Table of Young's modulus and lattice parameter a for crystals of space group P-31m that contain nitrogen

The table lists the calculated Young's modulus and lattice parameter a of 11 crystals of space group P-31m that contain nitrogen, obtained with MACE-MPA-0 in MACE.

\begin{tabular}{lrr}
\hline
crystal & Young's modulus (GPa) & a (Å) \\
\hline
TiCr2Mo3N6 & 503.69 & 4.8772 \\
Ti2CrMo3N6 & 449.07 & 4.9329 \\
HfW5N6 & 486.58 & 4.9506 \\
HfMo5N6 & 443.97 & 4.9827 \\
Mo2N & 227.11 & 5.1071 \\
Ti6NO2 & 252.80 & 5.1574 \\
Ta2N & 285.13 & 5.3593 \\
Nb6CN2 & 244.86 & 5.3889 \\
Zr6C5N & 354.98 & 5.6828 \\
Hf4CS2N & 253.84 & 5.8593 \\
Mn2FeC6N6 & 101.34 & 6.0337 \\
\hline
\end{tabular}

The lattice parameter a broadly runs against the Young's modulus: crystals whose Young's modulus is higher mostly have a smaller lattice parameter a. The tendency does not hold for Zr6C5N and Mo2N: the Young's modulus of Zr6C5N is higher (354.98 GPa against 227.11 GPa), while its lattice parameter a is larger (5.6828 Å against 5.1071 Å).

Mn2FeC6N6 has the largest lattice parameter a in the table, at 6.0337 Å, and TiCr2Mo3N6 the smallest, at 4.8772 Å. The 4 crystals that contain carbon have a mean lattice parameter a of 5.7412 Å, the others one of 5.0525 Å.